Here we present elastic constant C12, longitudinal speed of sound and elastic constant C44 for 12 crystals that contain silicon, all calculated with PBE in VASP 6.6.1.

```
crystal           structure  C12 (GPa)  longitudinal speed of sound (km/s)  C44 (GPa)
Si3C5                 P-43m     129.86                                12.8      262.9
SnSiO3     cubic perovskite     166.65                                 7.5      192.8
Hf5SiN8               F-43m     154.35                                 6.1      109.1
Co3IrSi4                 R3     159.92                                 6.4       95.2
HfSiCN               P4/mmm      72.26                                 6.3       75.9
BeCdSi2P4               I-4      56.06                                 6.8       65.8
VRuSi2               P4/mmm     170.46                                 6.6       54.7
LaTaSi2O8             I-4m2      47.08                                 6.8       54.6
Pd2Si                I4/mmm     143.44                                 5.0       45.0
CoPdSi         half-Heusler     112.02                                 5.7       43.5
MnPtSi         half-Heusler     127.20                                 4.3       38.9
Pt2SiGe              P4/mmm     154.66                                 3.7       15.8
```

At the two ends of the longitudinal speed of sound range sit Si3C5, with 12.8 km/s, and Pt2SiGe, with 3.7 km/s. Crystals with a higher elastic constant C44 tend to have a higher longitudinal speed of sound as well. Compare Hf5SiN8 and LaTaSi2O8: the elastic constant C44 is higher for Hf5SiN8 (109.1 GPa against 54.6 GPa), while the longitudinal speed of sound of Hf5SiN8 is lower (6.1 km/s against 6.8 km/s).